# Mean nearest-neighbour distance, maximum atomic spin moment and band gap across films with (001) faces that contain oxygen

Listed are 6 films with (001) faces that contain oxygen with their mean nearest-neighbour distance, maximum atomic spin moment and band gap, as calculated with PBE in the unnamed code.

| crystal | crystal structure | film | mean nearest-neighbour distance (Å) | max. spin moment of an atom (μB) | band gap (eV) |
|---|---|---|---|---|---|
| FeSiO3(001) | C2/c | 5.0 Å | 1.712 | 3.44 | 0.48 |
| VO2(001) | rutile | 7.1 Å | 1.833 | 0.78 | 0.00 |
| MnMoO4(001) | P2/c | 9.9 Å | 1.840 | 3.85 | 0.85 |
| TiV3O8(001) | Immm | 9.8 Å | 1.869 | 1.15 | 0.00 |
| Fe2TeO6(001) | P4_2/mnm | 13.4 Å | 1.900 | 3.43 | 0.00 |
| Ba2MnO3(001) | C2/c | 12.7 Å | 2.194 | 3.68 | 0.58 |

Crystals with a larger band gap mostly have a larger maximum atomic spin moment.